### The density and effective electron mass of crystals that contain arsenic compared

Consider the 9 crystals that contain arsenic in the table below, whose density and effective electron mass have been obtained from SG4 calculations run in VASP.

```
crystal,structure,density (g/cm³),electron mass (mₑ)
MgGeSbAs,I2_12_12_1,4.44,0.051
Al4GaSb2As3,I-4m2,4.29,0.144
Al4GaAs3N2,I-4m2,4.20,0.158
MgGeAs2,I-42d,4.19,0.069
Al2SbAs,R3m,4.03,0.097
Al2AsN,Cm,3.87,0.194
Al6As5N,P31m,3.82,0.134
AlAs,wurtzite,3.72,0.291
Al6AsN5,P31m,3.58,0.259
```

Of all the crystals in the table, MgGeSbAs has the highest density, 4.44 g/cm³, and Al6AsN5 the lowest, 3.58 g/cm³. If we order the crystals by effective electron mass, the density mostly decreases along the list, so a larger effective electron mass tends to come with a lower density. Al4GaSb2As3 and MgGeAs2 go against this tendency. Al4GaSb2As3 has the larger effective electron mass (0.144 mₑ against 0.069 mₑ), yet its density is higher: 4.29 g/cm³ against 4.19 g/cm³. For the 3 crystals that contain antimony, the density averages 4.25 g/cm³, whereas the remaining crystals have a mean of 3.90 g/cm³.

It should be kept in mind that such calculations cannot tell us whether every one of these crystals can be made. Some are known only on paper.